### Table of band gaps for crystals that contain indium

This table gives 9 crystals that contain indium with their band gaps, calculated in VASP 6.6.1 with rSCAN. Relaxation of the structures was done earlier, with PBEsol. The mean atomic mass is fixed by the formula and is not a result of the runs.

| crystal | mean atomic mass (u) | band gap (eV) |
|---|---|---|
| Al3Ga3InN7 (Cm) | 35.93 | 2.252 |
| YSc4In2N7 (Cm) | 42.60 | 1.256 |
| Sc3GaIn2N6 (Cm) | 43.19 | 2.429 |
| GaInO3 (Cm) | 46.51 | 1.837 |
| AlGa2InAsP3 (Ima2) | 56.14 | 1.488 |
| NbInNi2 (P4/mmm) | 81.28 | 0.000 |
| InSn2SbSe5 (Cm) | 96.54 | 0.000 |
| In4AuPd3 (P3m1) | 121.94 | 0.000 |
| InAu4Sb (F-43m) | 170.74 | 0.000 |

Crystals that contain gallium (4 of them) average 2.002 eV in band gap. The others average 0.251 eV. On the whole, mean atomic mass runs against band gap: the larger the band gap, the lower the mean atomic mass, with exceptions. Compare GaInO3 and YSc4In2N7. GaInO3 has a larger band gap (1.837 eV vs 1.256 eV), but its mean atomic mass is higher: 46.51 u vs 42.60 u. These calculations do not show whether all of these crystals can be made. Some exist only on paper.